Point defects in crystals that contain oxygen: calculated gap between filled and empty levels and substitution energy

Listed below are 13 point defects in crystals that contain oxygen, each with its gap between filled and empty levels and substitution energy as calculated with r2SCAN+rVV10 in the unnamed plane-wave code.

```
crystal,crystal structure,defect,gap between filled and empty levels (eV),substitution energy (eV)
PbTiO3,P4mm,"Sc-doped, cell of 40 atoms",0.00,-3.7
SrTiO3,I4/mcm,"Y-doped, cell of 40 atoms",0.00,-0.4
ScTaPb2O6,Pmm2,"Bi-doped, cell of 40 atoms",0.00,1.8
TaNO,C2/m,"Pb-doped, cell of 48 atoms",0.69,8.6
LiLa2FeO6,R-3,"Ru-doped, cell of 40 atoms",0.82,0.9
Ta2O5,Cmmm,"Ru-doped, cell of 28 atoms",0.91,8.1
MgAl2O4,Cmcm,"Co-doped, cell of 70 atoms",1.13,5.6
TaNbO5,Pm,"N-doped, cell of 28 atoms",1.35,5.3
ZnH2O2,–,"Ni-doped, sheet, cell of 45 atoms",2.25,0.8
LaAlO3,R-3c,"As-doped, cell of 40 atoms",2.74,8.1
YCuO2,R-3m,"Ag-doped, cell of 28 atoms",2.91,0.5
Ca2SnO4,Pbam,"Si-doped, cell of 28 atoms",3.36,-1.8
ScGa2InO6,R3,"Al-doped, cell of 40 atoms",3.51,1.7
```

In this table the substitution energy and the gap between filled and empty levels show no clear relation. The substitution energy ranges from -3.7 eV for Sc-doped PbTiO3 to 8.6 eV for Pb-doped TaNO. The 4 crystals that contain tantalum have a mean substitution energy of 6.0 eV, the others one of 1.3 eV.